### Calculated change in volume per atom and maximum gap near the Fermi level of oxygen-doped crystals

Ran 18 oxygen-doped crystals in the unnamed plane-wave code with PBE. The table lists the resulting change in volume per atom and maximum gap near the Fermi level.

| crystal | crystal structure | defect | change in volume (%) | max. gap near the Fermi level (eV) |
|---|---|---|---|---|
| Pb2BrClF2 | P4mm | O-doped, cell of 24 atoms | 2.130 | 2.844 |
| Si5GeN8 | Pm | O-doped, cell of 28 atoms | 1.952 | 2.413 |
| NaGe2N3 | Cmc2_1 | O-doped, cell of 36 atoms | 1.731 | 1.933 |
| Si3Ge3N8 | Cc | O-doped, cell of 28 atoms | 1.597 | 2.161 |
| Si3N4 | P31c | O-doped, cell of 28 atoms | 1.405 | 2.567 |
| C | diamond | O-doped, cell of 54 atoms | 1.358 | 1.238 |
| Si2GeN4 | Imma | O-doped, cell of 28 atoms | 1.123 | 1.741 |
| Al2Ga3InN6 | Cm | O-doped, cell of 36 atoms | 0.948 | 1.452 |
| AlGa4InN6 | Cm | O-doped, cell of 36 atoms | 0.940 | 1.307 |
| Sr6AlGaN6 | P-6 | O-doped, cell of 28 atoms | 0.485 | 0.366 |
| ScInN2 | P4/mmm | O-doped, cell of 32 atoms | 0.277 | 0.258 |
| Sr6GaN5 | P6_3/mcm | O-doped, cell of 24 atoms | 0.152 | 0.541 |
| BaCa3Zn2N4 | Amm2 | O-doped, cell of 30 atoms | 0.007 | 0.219 |
| Y2ScInN4 | I-4m2 | O-doped, cell of 32 atoms | -0.070 | 0.910 |
| Y2ScAlN4 | R-3m | O-doped, cell of 32 atoms | -0.216 | 0.386 |
| Sc5InN6 | P2/m | O-doped, cell of 24 atoms | -0.241 | 0.684 |
| YSc3AlN5 | R3m | O-doped, cell of 30 atoms | -0.468 | 0.232 |
| LaY4N5 | R-3m | O-doped, cell of 30 atoms | -0.474 | 0.298 |

Sorting by change in volume per atom roughly sorts by maximum gap near the Fermi level too. A larger change in volume per atom mostly goes with a larger maximum gap near the Fermi level. Not all pairs follow. For O-doped ScInN2, change in volume per atom is 0.277 % and maximum gap near the Fermi level is 0.258 eV. For O-doped Sc5InN6, change in volume per atom is -0.241 % and maximum gap near the Fermi level is 0.684 eV. So the larger change in volume per atom comes with the smaller maximum gap near the Fermi level here. For change in volume per atom, O-doped Pb2BrClF2 is at the top with 2.130 % and O-doped LaY4N5 at the bottom with -0.474 %.